The table reports density and minimum optical phonon frequency for 15 crystals of space group Pm. These values were not measured but calculated, with PET-OMat-S in UPET.

```
crystal	density (g/cm³)	min. optical phonon at Γ (cm⁻¹)
KNaH2S2	1.6	50.1
Al3In2As3N8	5.0	39.6
Zr2Ti2Si3Ge	5.4	134.8
Ti3CoNi4Si4	6.0	104.7
TiV3Co4Si4	6.2	140.3
Zn2Hg2TeSeS2	6.2	23.6
ZrCu2PbSe4	6.6	46.4
Co4SiGe3	7.7	103.2
Ni4Pt3RuSi8	8.7	74.3
Pd2PtRuSi4	8.7	77.8
TaNi2PtSi4	8.8	82.1
Ni4CuAgSn2	9.5	56.6
Fe3OsB4	9.7	134.4
NiPtRu6Si4	10.2	93.2
Al4Pt3Ir	11.9	70.5
```

Within this set, the density cannot be inferred from the minimum optical phonon frequency, as no clear trend connects the two. Nearly matching minimum optical phonon frequencies (134.8 cm⁻¹ and 134.4 cm⁻¹) are found for Zr2Ti2Si3Ge and Fe3OsB4, yet their densities of 5.4 g/cm³ and 9.7 g/cm³ are clearly distinct. The highest density in the table is found for Al4Pt3Ir (11.9 g/cm³), and the lowest density for KNaH2S2 (1.6 g/cm³). Calculations of this kind do not show whether all of these crystals can be made, and some of them exist only on paper.